### Crystals that contain niobium: Poisson's ratio and shear modulus

Below are 8 crystals that contain niobium with their Poisson's ratio and shear modulus. Each value was calculated in UPET 0.3.1 with PET-OMat-S.

| crystal | structure | Poisson's ratio | shear modulus (GPa) |
|---|---|---|---|
| Hf2Nb2CN3 | Pm | 0.258 | 147 |
| Nb5TeSeS2 | Cm | 0.264 | 62 |
| NbCo2Ag | Pm-3m | 0.354 | 50 |
| Ti2NbAl3Co2 | Pmm2 | 0.314 | 57 |
| NbCrN2 | Imma | 0.345 | 91 |
| Ta4Nb3C7 | R3m | 0.263 | 170 |
| NbSi2 | P6/mmm | 0.385 | 35 |
| HfTiNb2Si4 | Pm | 0.240 | 105 |

Sorting by Poisson's ratio roughly reverses the order by shear modulus. Crystals with a higher Poisson's ratio mostly have a lower shear modulus. Compare Ta4Nb3C7 and HfTiNb2Si4. Ta4Nb3C7 has the higher Poisson's ratio, 0.263 against 0.240. But its shear modulus is higher, 170 GPa against 105 GPa.

The highest Poisson's ratio belongs to NbSi2 (0.385). The lowest Poisson's ratio belongs to HfTiNb2Si4 (0.240). Nb5TeSeS2 and Ta4Nb3C7 have nearly the same Poisson's ratio (0.264 and 0.263). Their shear modulus differs clearly: 62 GPa against 170 GPa.